Listed below are 10 crystals that contain rhodium with their mean nearest-neighbour distance, density and maximum atomic spin moment, as obtained from PBE calculations in VASP.

| crystal | mean nearest-neighbour distance (Å) | density (g/cm³) | max. spin moment of an atom (μB) |
|---|---|---|---|
| Fe2CoPt3Rh2 (Pmm2) | 2.67 | 14.3 | 3.08 |
| Co2PtRh (R-3m) | 2.62 | 13.0 | 1.93 |
| Co9RhIr2 (P-62m) | 2.50 | 11.7 | 1.73 |
| CoRhRu (Imm2) | 2.58 | 11.3 | 0.97 |
| Co8RhIr (P3m1) | 2.50 | 10.8 | 1.80 |
| NiRh (P4/mmm) | 2.59 | 10.7 | 0.66 |
| FeRh (CsCl type) | 2.60 | 9.7 | 3.17 |
| Co2NiRh (R-3m) | 2.51 | 9.7 | 1.83 |
| MnCd2Rh (Heusler) | 2.82 | 9.2 | 3.73 |
| Sc4Fe3CoRh4 (P2/m) | 2.60 | 7.3 | 2.38 |

A tendency is seen for the maximum atomic spin moment to be larger where the mean nearest-neighbour distance is larger. Against this tendency, the maximum atomic spin moment of NiRh (0.66 μB) is smaller than that of Co8RhIr (1.80 μB), even though the mean nearest-neighbour distance of NiRh (2.59 Å) is larger than that of Co8RhIr (2.50 Å). At the upper end of the range of maximum atomic spin moment lies MnCd2Rh with 3.73 μB. At the lower end lies NiRh with 0.66 μB.